# Volume per atom and formation energy of crystals that contain copper

This table lists the volume per atom and formation energy of 18 crystals that contain copper. The values were calculated with PBE in VASP 6.6.1. The calculations did not produce the mean atomic mass. It was worked out from the formula. The calculations say nothing about whether a crystal can be made. Some of the crystals in this list are only on paper.

| crystal | volume per atom (Å³) | mean atomic mass (u) | formation energy (eV/atom) |
|---|---|---|---|
| ZnCuSi (P-62m) | 14.6 | 52.34 | 0.16 |
| AlIn2Cu3O6 (C2/m) | 12.9 | 45.27 | −1.40 |
| Cu2S (antifluorite) | 14.5 | 53.05 | −0.05 |
| Y2MgNiCu (Cmmm) | 21.1 | 64.87 | −0.33 |
| KCuH2O2 (Amm2) | 12.5 | 22.78 | −0.68 |
| CuS (P6_3mc) | 17.8 | 47.80 | −0.17 |
| TiVCu2 (Pmm2) | 13.6 | 56.48 | 0.14 |
| ZrTiCu2 (Pmma) | 16.2 | 66.55 | −0.06 |
| CuAu2Br2Cl (P3m1) | 21.8 | 108.79 | 0.05 |
| CuPdSn2 (P3m1) | 19.9 | 101.85 | −0.27 |
| Er2Cr3Cu (Cmmm) | 19.2 | 92.34 | 0.29 |
| BaNiCuAs2 (I-4m2) | 20.8 | 81.88 | −0.57 |
| Cd4Cu7Ag (Amm2) | 15.6 | 83.53 | 0.03 |
| Ni2Cu3 (C2/m) | 11.5 | 61.60 | 0.02 |
| DyNiCuSb2 (P4/nmm) | 20.2 | 105.65 | −0.46 |
| AlCu7Ag8 (P3m1) | 15.3 | 83.42 | 0.07 |
| CaCu2O2 (I4_1/amd) | 13.6 | 39.83 | −1.40 |
| Al8NiCu3 (C2) | 14.7 | 38.77 | −0.24 |

CuAu2Br2Cl has a volume per atom of 21.8 Å³. This is the largest volume per atom in the table. Ni2Cu3 has the smallest volume per atom, at 11.5 Å³. When the mean atomic mass is higher, the volume per atom is usually larger too. Comparing Ni2Cu3 and Al8NiCu3 shows an exception. The mean atomic mass is higher for Ni2Cu3 (61.60 u) than for Al8NiCu3 (38.77 u). The volume per atom, however, is smaller for Ni2Cu3 (11.5 Å³) than for Al8NiCu3 (14.7 Å³). Of the crystals in the table, 3 contain oxygen. Their mean volume per atom is 13.0 Å³. The mean volume per atom of all others is 17.1 Å³.